The following table gives calculated values for the density of states near the Fermi level, defect formation energy and maximum shift of a host atom of 12 hydrogen interstitials. All values come from r2SCAN calculations performed in the unnamed plane-wave code.

| crystal | crystal structure | defect | DOS within 0.4 eV of the Fermi level (states/eV per atom) | defect formation energy (eV) | max. shift of a host atom (Å) |
|---|---|---|---|---|---|
| Ni8Ge | I4/mmm | H interstitial, cell of 28 atoms | 1.0 | 0.056 | 0.04 |
| W2B | I4/mcm | H interstitial, −2% biaxial strain in the (001) plane, cell of 25 atoms | 0.5 | 0.912 | 0.05 |
| CaTl | CsCl type | H interstitial, cell of 33 atoms | 0.4 | 0.298 | 0.29 |
| W4Si7Ge | Amm2 | H interstitial, cell of 37 atoms | 0.1 | 1.554 | 0.15 |
| ScN | rock salt | H interstitial, cell of 33 atoms | 0.1 | 1.095 | 0.13 |
| HfTi7Si8 | Pm | H interstitial, cell of 33 atoms | 0.4 | 0.215 | 0.06 |
| Sc7Cl10 | C2/m | H interstitial, cell of 52 atoms | 0.4 | -1.218 | 0.07 |
| Ti | hcp | H interstitial, cell of 37 atoms | 1.1 | -0.516 | 0.04 |
| TaMoC2 | P-6m2 | H interstitial, cell of 37 atoms | 0.4 | -0.269 | 0.06 |
| LiHg3 | P6_3/mmc | H interstitial, +1.2% biaxial strain in the (0001) plane, cell of 25 atoms | 0.3 | 1.460 | 0.09 |
| WMoC | I-4m2 | H interstitial, cell of 31 atoms | 0.4 | 0.076 | 0.05 |
| TiIrO4 | Cmmm | H interstitial, cell of 25 atoms | 0.3 | -0.467 | 0.22 |

A larger maximum shift of a host atom is usually accompanied by a lower density of states near the Fermi level in this table. Not every pair follows the trend. The H interstitial in CaTl, whose maximum shift of a host atom is larger than that of the H interstitial in LiHg3 (0.29 Å versus 0.09 Å), has a density of states near the Fermi level of 0.4 states/eV per atom, which is higher than the 0.3 states/eV per atom found for the H interstitial in LiHg3. The defects are neutral, and their energies refer to atoms exchanged with the pure elements.